**Calculated values of band gaps for crystals that contain indium**

For 9 crystals that contain indium I calculated the band gaps with revPBE, running the calculations in GPAW. The results are in the table that follows. The crystal structures used here had already been relaxed with PBEsol. The mean atomic mass is not a result of the calculations. It follows from the formula. I expect the band gaps from revPBE to be smaller than measured ones, as they usually are.

```
crystal       structure  mean atomic mass (u)  band gap (eV)
ScInN2             Pmm2                  46.9          1.451
InTe             I4/mcm                 121.2          0.000
GaInN2             P3m1                  53.1          0.296
La2TiInO6        P4/mmm                  53.7          0.000
AlInCu2Se4          I-4                  73.1          0.423
ScInSi2O7            C2                  29.8          3.710
YInSi2O7             C2                  33.8          3.877
Ga2In4Sb3As3       Amm2                  99.1          0.000
MnInNi2         Heusler                  71.8          0.000
```

As a tendency, the band gap falls as the mean atomic mass rises in this table. The tendency does not hold for AlInCu2Se4 and La2TiInO6. The mean atomic mass of AlInCu2Se4 is 73.1 u and that of La2TiInO6 is 53.7 u, but the band gap of AlInCu2Se4, 0.423 eV, is larger than the 0.000 eV of La2TiInO6. Averaged over the 3 crystals that contain oxygen, the band gap is 2.529 eV, compared with 0.362 eV for the remaining crystals.